## Data brief on crystals of space group Pca2_1: longitudinal speed of sound, shear modulus and lattice parameter a

I ran PET-OMat-S calculations in UPET on 7 crystals of space group Pca2_1, and the table below collects their longitudinal speed of sound, shear modulus and lattice parameter a.

```json
[
  {"crystal": "HfO2", "longitudinal speed of sound (km/s)": 5.82, "shear modulus (GPa)": 109.31, "a (Å)": 5.2607},
  {"crystal": "HfS2", "longitudinal speed of sound (km/s)": 4.81, "shear modulus (GPa)": 43.55, "a (Å)": 6.3647},
  {"crystal": "MnPBr", "longitudinal speed of sound (km/s)": 4.99, "shear modulus (GPa)": 41.59, "a (Å)": 5.7505},
  {"crystal": "ZrO2", "longitudinal speed of sound (km/s)": 7.37, "shear modulus (GPa)": 96.76, "a (Å)": 5.3155},
  {"crystal": "MgZnSe2", "longitudinal speed of sound (km/s)": 4.33, "shear modulus (GPa)": 20.17, "a (Å)": 7.1844},
  {"crystal": "HfSe2", "longitudinal speed of sound (km/s)": 3.92, "shear modulus (GPa)": 34.70, "a (Å)": 6.6715},
  {"crystal": "Al2SbAs", "longitudinal speed of sound (km/s)": 5.07, "shear modulus (GPa)": 32.42, "a (Å)": 7.2889}
]
```

As a rule, the shear modulus is lower where the lattice parameter a is larger, with some exceptions. HfS2 and MnPBr do not fit the tendency. With 6.3647 Å against 5.7505 Å, HfS2 has the larger lattice parameter a, while its shear modulus of 43.55 GPa is higher than the 41.59 GPa of MnPBr. I see a steady rise of the lattice parameter a in the series HfO2 5.2607 Å, HfS2 6.3647 Å, HfSe2 6.6715 Å, where one element moves down its group. Of all entries, Al2SbAs shows the largest lattice parameter a, 7.2889 Å. At the other end is HfO2, with 5.2607 Å.